## Calculated work function and density of states near the Fermi level of films with (100) faces

Below are calculated work function and density of states near the Fermi level for 20 films with (100) faces. The method throughout is LDA, and the code is GPAW. We did not relax the structures again here. They come from an earlier relaxation with PBE.

| crystal | crystal structure | film | work function (eV) | DOS within 0.2 eV of the Fermi level (states/eV per atom) |
|---|---|---|---|---|
| TiPtSi2(100) | Pmn2_1 | 7.1 Å | 4.074 | 0.627 |
| AlNiPtAs(100) | Pmn2_1 | 7.4 Å | 4.973 | 0.504 |
| Pt2Ge3Pb(100) | – | 12 Å, Pb at the surface | 4.450 | 0.530 |
| TiTaSi4(100) | Amm2 | 3.6 Å | 4.838 | 1.009 |
| Nb2Mo3(100) | – | 13 Å, Mo at the surface | 4.280 | 0.762 |
| TiSi(100) | Cmmm | 5.5 Å | 4.176 | 0.967 |
| TiGe2(100) | Fddd | 6.3 Å | 4.290 | 0.909 |
| Nb5V3Cr2(100) | – | 8 Å, Cr at the surface | 3.927 | 1.204 |
| SnPb2Sb3(100) | – | 9 Å, Pb at the surface | 4.296 | 0.404 |
| PtMo(100) | – | 11 Å, Mo at the surface | 5.399 | 0.979 |
| CaPd2Ge2(100) | I4/mmm | 4.4 Å | 4.323 | 0.729 |
| AgAu5(100) | C2/m | 21.5 Å | 5.495 | 0.310 |
| GaAu(100) | Pnma | 9.3 Å | 4.608 | 0.378 |
| Al2Cu(100) | I4/mcm | 15.2 Å | 4.559 | 0.376 |
| GaNi2As(100) | Pmn2_1 | 6.9 Å | 4.934 | 0.540 |
| TiAlPdAs(100) | Pmn2_1 | 9.0 Å | 4.398 | 0.780 |
| AuPd(100) | P4/nmm | 5.7 Å | 5.606 | 1.190 |
| NiPdGe2(100) | Pmn2_1 | 7.1 Å | 4.774 | 0.442 |
| Pt2SiGe(100) | Pmn2_1 | 7.3 Å | 5.071 | 0.440 |
| NbW3C4(100) | Imm2 | 7.4 Å | 4.684 | 0.579 |

The density of states near the Fermi level ranges from 0.310 states/eV per atom for AgAu5(100) up to 1.204 states/eV per atom for Nb5V3Cr2(100). Do not look for a trend between the work function and the density of states near the Fermi level here, because the table does not show one. The work function barely differs between Nb2Mo3(100) (4.280 eV) and SnPb2Sb3(100) (4.296 eV). The density of states near the Fermi level does: 0.762 states/eV per atom against 0.404 states/eV per atom.